**Computed values of band gap and mean nearest-neighbour distance for films that contain oxygen**

This table gives calculated values of the band gap and mean nearest-neighbour distance for 8 films that contain oxygen, with every calculation done in the unnamed plane-wave code at the PBEsol level.

```
crystal,crystal structure,film,band gap (eV),mean nearest-neighbour distance (Å)
La2O3(0001),P-3m1,12.1 Å,4.0,2.41
Mg4ZnO5(010),Immm,4.2 Å,2.7,2.10
ZrO2(101),P4_2/nmc,8.8 Å,3.6,2.07
SrW2O6(010),C2/m,13.2 Å,1.4,1.93
ZrGeO4(010),Cmmm,13.4 Å,1.3,1.93
TiO2(001),I4_1/amd,14.3 Å,1.4,1.93
ScGaCu2O4(11-20),P-3m1,7.7 Å,0.9,1.86
GaCuO2(100),Pna2_1,8.0 Å,0.4,1.85
```

There is a tendency in the table for a larger band gap to go together with a larger mean nearest-neighbour distance, even if not every crystal fits it. One exception can be seen when comparing ZrO2(101) with Mg4ZnO5(010). Although ZrO2(101) has the larger band gap (3.6 eV against 2.7 eV), its mean nearest-neighbour distance of 2.07 Å is smaller than that of Mg4ZnO5(010), which is 2.10 Å.